This table holds calculated values for 17 point defects in crystals that contain manganese. It gives their maximum atomic spin moment and maximum gap near the Fermi level. PBEsol in GPAW was used.

| crystal | crystal structure | defect | max. spin moment of an atom (μB) | max. gap near the Fermi level (eV) |
|---|---|---|---|---|
| Na6MnTe4 | P6_3mc | 6.25% Sb | 4.0 | 0.949 |
| Sr2TiMnO6 | Fm-3m | Ti-on-Sr antisite, cell of 40 atoms | 2.6 | 0.781 |
| BaMnO3 | P6_3/mmc | Mn vacancy, cell of 39 atoms | 2.5 | 0.424 |
| MnCr2O4 | I4_1md | S-doped, cell of 28 atoms | 4.1 | 0.815 |
| Ti2MnSnO6 | R3 | Ti vacancy (3-fold site), cell of 39 atoms | 4.3 | 0.570 |
| ZrMn2SnO6 | R3 | Sb-doped, cell of 40 atoms | 4.2 | 0.573 |
| TiMnO3 | R3c | Ag-doped, cell of 40 atoms | 4.1 | 0.582 |
| Mn3Zn2O8 | P6_3mc | O vacancy (next to 3 Mn), cell of 25 atoms | 2.7 | 0.335 |
| Lu2MnS4 | spinel | Lu vacancy, cell of 27 atoms | 4.0 | 0.481 |
| MnO | R-3m | O vacancy, −3.6% biaxial strain in the (0001) plane, cell of 27 atoms | 4.2 | 0.390 |
| MnCd4S5 | R3m | S vacancy (site 1 of 5), cell of 29 atoms | 4.2 | 0.349 |
| MnBi2Te4 | – | Mn vacancy, sheet, cell of 27 atoms | 3.8 | 0.292 |
| Na2Mn3O7 | P-1 | H-doped, cell of 24 atoms | 3.3 | 0.476 |
| Mn3NiF8 | P2/m | Mn vacancy (site 2 of 2), cell of 23 atoms | 4.2 | 0.401 |
| Cs2MnF6 | Fm-3m | Mn vacancy, cell of 35 atoms | 2.7 | 1.806 |
| Cs2MnS2 | Ibam | 12.5% P | 4.0 | 0.277 |
| Ca6MnN5 | P6_3/mcm | Ca interstitial, cell of 25 atoms | 2.0 | 0.346 |

The largest value of the maximum gap near the Fermi level is 1.806 eV, for the Mn vacancy in Cs2MnF6. The smallest is 0.277 eV, for Cs2MnS2 with 12.5% P. No clear tendency connects the maximum atomic spin moment with the maximum gap near the Fermi level in these crystals.